For 12 crystals of space group Fm-3m we calculated the minimum direct gaps with HSE06@PBE, using GPAW. The results are collected in the table below. Keep in mind that the geometries come from an earlier relaxation with PBE. Unlike the other columns, the mean atomic mass needs no calculation, since the formula alone determines it.

\begin{tabular}{lrr}
\hline
crystal & minimum direct gap (eV) & mean atomic mass (u) \\
\hline
Cs2TlBiCl6 & 2.821 & 89.2 \\
NaYZr2O6 & 4.343 & 39.0 \\
Ba2BiSbO6 & 3.972 & 70.1 \\
Cs2GeF6 & 8.300 & 50.3 \\
KLaHf2O6 & 4.878 & 63.1 \\
K2TaSbO6 & 4.151 & 47.7 \\
MgPb2TeO6 & 3.940 & 66.2 \\
Cs2SnI6 & 0.962 & 127.3 \\
Ba2ZnMoO6 & 4.087 & 53.2 \\
Rb2TeBr6 & 2.934 & 86.4 \\
Sr2HfSnO6 & 5.484 & 56.8 \\
Cs2LiInCl6 & 4.058 & 60.0 \\
\hline
\end{tabular}

The largest minimum direct gap in the table belongs to Cs2GeF6, and the smallest minimum direct gap belongs to Cs2SnI6. The table shows an inverse tendency between minimum direct gap and mean atomic mass. A larger minimum direct gap mostly comes with a lower mean atomic mass. When KLaHf2O6 and Ba2ZnMoO6 are compared, the tendency is reversed: KLaHf2O6 has the larger minimum direct gap, 4.878 eV against 4.087 eV, yet its mean atomic mass is higher, 63.1 u against 53.2 u.